# Crystals of space group P3m1: refractive index at 193 nm and onset of strong absorption

The table lists 6 crystals of space group P3m1 together with their refractive index at 193 nm and onset of strong absorption, as calculated with HSE06 in VASP. The mean atomic mass needs no calculation, since the formula fixes it.

```
crystal     mean atomic mass (u)  refractive index at 193 nm  onset of absorption above 10 per μm (eV)
SiC                        20.05                        3.62                                       5.7
Rb2KNb3O9                  42.18                        2.52                                       5.0
Mg5HgSe2S4                 50.69                        2.83                                       4.3
Mg2ZnAs2                   52.77                        1.39                                       2.5
Mg4ZnHgAs4                 66.29                        1.32                                       2.0
Mg2HgAs2                   79.81                        1.21                                       1.7
```

Of the crystals in the table, SiC has the highest onset of strong absorption, at 5.7 eV, and Mg2HgAs2 the lowest, at 1.7 eV. Sorted by onset of strong absorption, the crystals come out in exactly the reverse of their order by mean atomic mass. For the 3 crystals that contain arsenic, the onset of strong absorption comes to 2.1 eV on average, against 5.0 eV for the remaining ones.